# Calculated mean nearest-neighbour distance, density and formation energy of crystals of space group Pnma

The following table covers 12 crystals of space group Pnma. Their mean nearest-neighbour distance, density and formation energy are not measured values but results of PBE+D3(BJ) calculations that I carried out with GPAW 26.7.0. The mean atomic mass follows directly from the formula and does not depend on the calculations.

<table>
<tr><th>crystal</th><th>mean atomic mass (u)</th><th>mean nearest-neighbour distance (Å)</th><th>density (g/cm³)</th><th>formation energy (eV/atom)</th></tr>
<tr><td>CuPS2</td><td>39.7</td><td>2.1774</td><td>3.754</td><td>−0.1913</td></tr>
<tr><td>CuSbS2</td><td>62.4</td><td>2.3312</td><td>5.139</td><td>−0.3416</td></tr>
<tr><td>CuBiS2</td><td>84.2</td><td>2.3672</td><td>6.516</td><td>−0.3720</td></tr>
<tr><td>YCuS2</td><td>54.1</td><td>2.3813</td><td>4.579</td><td>−1.4502</td></tr>
<tr><td>P2Te3</td><td>88.9</td><td>2.5636</td><td>5.783</td><td>0.1441</td></tr>
<tr><td>SbSBr</td><td>77.9</td><td>2.6540</td><td>4.976</td><td>−0.6346</td></tr>
<tr><td>Sb2Se3</td><td>96.1</td><td>2.6855</td><td>6.073</td><td>−0.2653</td></tr>
<tr><td>BiSCl</td><td>92.2</td><td>2.7290</td><td>6.079</td><td>−0.8038</td></tr>
<tr><td>BiSBr</td><td>107.0</td><td>2.7677</td><td>6.635</td><td>−0.7473</td></tr>
<tr><td>SbSeI</td><td>109.2</td><td>2.8164</td><td>5.910</td><td>−0.4835</td></tr>
<tr><td>Sb2Te3</td><td>125.3</td><td>2.9025</td><td>6.617</td><td>−0.0766</td></tr>
<tr><td>BaCl2</td><td>69.4</td><td>3.1120</td><td>3.955</td><td>−2.7551</td></tr>
</table>

At 3.1120 Å, the mean nearest-neighbour distance of BaCl2 is the largest in the set. The smallest mean nearest-neighbour distance belongs to CuPS2, with 2.1774 Å. As a tendency, the mean atomic mass and the mean nearest-neighbour distance rise together: the crystals whose mean atomic mass is higher are mostly those whose mean nearest-neighbour distance is larger. Compared with BaCl2, Sb2Se3 has a higher mean atomic mass, 96.1 u against 69.4 u. Its mean nearest-neighbour distance, however, is smaller: 2.6855 Å for Sb2Se3 and 3.1120 Å for BaCl2.